Using GPAW 26.7.0 with revPBE, we calculated the band gaps of 9 crystals that contain potassium. The table summarises these values. All structures had first been relaxed with r2SCAN, and the calculations were then done on those structures. Unlike the other columns, the mean atomic mass needs no calculation of the crystal. The formula fixes it.

\begin{tabular}{lrrr}
\hline
crystal & structure & band gap (eV) & mean atomic mass (u) \\
\hline
K2AuBi & F-43m & 0.000 & 121 \\
K2PtSi2 & P-3m1 & 0.000 & 66 \\
KScPb2O6 & Amm2 & 0.000 & 59 \\
KLaHfTiO6 & F-43m & 2.459 & 50 \\
KLuZr2O6 & Pmm2 & 3.877 & 49 \\
KYS2 & R-3m & 2.441 & 48 \\
K4ZnAsP & R3m & 1.042 & 47 \\
KLaZr2O6 & Pmm2 & 3.274 & 46 \\
KScZr2O6 & Pmm2 & 3.123 & 36 \\
\hline
\end{tabular}

Averaged over the 3 crystals that contain zirconium, the band gap is 3.425 eV, compared with 0.990 eV for the remaining crystals. There is a general tendency for the mean atomic mass to be lower in crystals whose band gap is larger. An exception appears with KLaHfTiO6 and K4ZnAsP. The mean atomic mass of KLaHfTiO6 is higher (50 u, against 47 u for K4ZnAsP), even though KLaHfTiO6 has the larger band gap (2.459 eV, against 1.042 eV).

With revPBE, calculated band gaps usually fall short of measured ones.